We calculate the minimum direct gaps of 8 crystals that contain magnesium. We use mBJ and run the calculations in VASP. The table below shows the results. We take the structures as relaxed with PBE+D3(BJ). The formula fixes the mean atomic mass. The calculations do not produce it.

```
crystal	structure	mean atomic mass (u)	minimum direct gap (eV)
MgSnO2	Imma	43.75	2.2
MgSnO2	P4mm	43.75	2.9
MgSnO3	P4mm	38.20	3.1
MgTiO3	P4mm	24.03	4.3
MgGeO3	P4mm	28.99	4.3
MgI2	R-3m	92.70	4.6
MgZrO3	P4mm	32.71	4.9
MgHfO3	P4mm	50.16	5.1
```

In this table the mean atomic mass and the minimum direct gap show no clear relation. Group the crystals. Those that contain tin (3 of them) average 2.7 eV in minimum direct gap. The remaining ones average 4.6 eV.